This table summarizes mean nearest-neighbour distance and elastic constant C12 of 14 crystals of space group P-3m1, as computed at the rev-vdW-DF2 level with CP2K.

```
crystal,mean nearest-neighbour distance (Å),C12 (GPa)
WSeS,2.4660,45.89
PtSnS4,2.5099,45.19
Sr2Bi2Se5,3.0218,22.02
HfSnSe4,2.7248,25.72
HfSeS,2.6124,25.87
BaMg2Sb2,3.0521,22.39
Sc2AlN3,2.1658,117.58
CdBi4Te7,3.1204,24.01
TiSeS,2.5111,45.71
MoSeS,2.4711,48.02
HfSnS4,2.5822,30.45
Ba2Bi2Se5,3.1099,20.95
Cd2Bi2Se5,2.8783,32.10
Sc4GeTe7,2.9039,19.79
```

Where the mean nearest-neighbour distance is larger, the elastic constant C12 is usually lower. An exception is CdBi4Te7, whose mean nearest-neighbour distance of 3.1204 Å exceeds that of Sc4GeTe7 (2.9039 Å), yet whose elastic constant C12 (24.01 GPa) is higher than that of Sc4GeTe7 (19.79 GPa). Across the set, elastic constant C12 spans 19.79 GPa (Sc4GeTe7) to 117.58 GPa (Sc2AlN3).